This table holds formation energy, mean nearest-neighbour distance and effective electron mass of 11 crystals of space group Cm that contain sulfur. Each value is an AM05 result from SIESTA.

```
crystal       formation energy (eV/atom)  mean nearest-neighbour distance (Å)  electron mass (mₑ)
MnCdS2                             −0.50                               2.4016               1.875
MgCd4HgSe3S3                       −0.65                               2.5531               0.100
Cd3TeSeS                           −0.50                               2.6146               0.073
Ti4SN4O                            −1.68                               1.9110               1.024
MgCd4HgS6                          −0.68                               2.5176               0.137
CuAg2TeS3Cl                        −0.12                               2.3581               0.421
MnHgS2                             −0.33                               2.4007               0.182
MgCd4HgSeS5                        −0.67                               2.5244               0.126
Zn2CdHgS4                          −0.56                               2.3927               0.119
MgZrS3                             −1.40                               2.4827               0.566
MgCd4HgSe4S2                       −0.64                               2.5693               0.091
```

Crystals with a larger effective electron mass mostly have a smaller mean nearest-neighbour distance. MnCdS2 and CuAg2TeS3Cl go against this. MnCdS2 has the larger effective electron mass (1.875 mₑ against 0.421 mₑ), yet its mean nearest-neighbour distance is larger: 2.4016 Å against 2.3581 Å. Of the crystals listed, 6 contain mercury. For them the effective electron mass averages 0.126 mₑ. The remaining crystals average 0.792 mₑ.